The table lists the minimum direct gaps of 9 crystals of two elements, calculated with revPBE in PySCF. These calculations start from structures relaxed with another method, PBEsol. Mean atomic masses are taken from the formulas, while all other values are calculated.

```json
[
  {"crystal": "ZnTe (zinc blende)", "minimum direct gap (eV)": 1.410, "mean atomic mass (u)": 96},
  {"crystal": "ZnSe (wurtzite)", "minimum direct gap (eV)": 1.484, "mean atomic mass (u)": 72},
  {"crystal": "SiGe (zinc blende)", "minimum direct gap (eV)": 1.753, "mean atomic mass (u)": 50},
  {"crystal": "AgCl (CsCl type)", "minimum direct gap (eV)": 2.470, "mean atomic mass (u)": 72},
  {"crystal": "BaO2 (Cmcm)", "minimum direct gap (eV)": 2.956, "mean atomic mass (u)": 56},
  {"crystal": "GeO2 (P3_221)", "minimum direct gap (eV)": 3.547, "mean atomic mass (u)": 35},
  {"crystal": "SiO2 (rutile)", "minimum direct gap (eV)": 5.297, "mean atomic mass (u)": 20},
  {"crystal": "SiO2 (I-42d)", "minimum direct gap (eV)": 6.619, "mean atomic mass (u)": 20},
  {"crystal": "SiO2 (P6_222)", "minimum direct gap (eV)": 7.040, "mean atomic mass (u)": 20}
]
```

In this table, the mean atomic mass tends to fall as the minimum direct gap rises. AgCl has a larger minimum direct gap than SiGe (2.470 eV against 1.753 eV), yet its mean atomic mass is higher: 72 u against 50 u. Of all entries, SiO2 (P6_222) has the largest minimum direct gap, 7.040 eV, and ZnTe the smallest, 1.410 eV.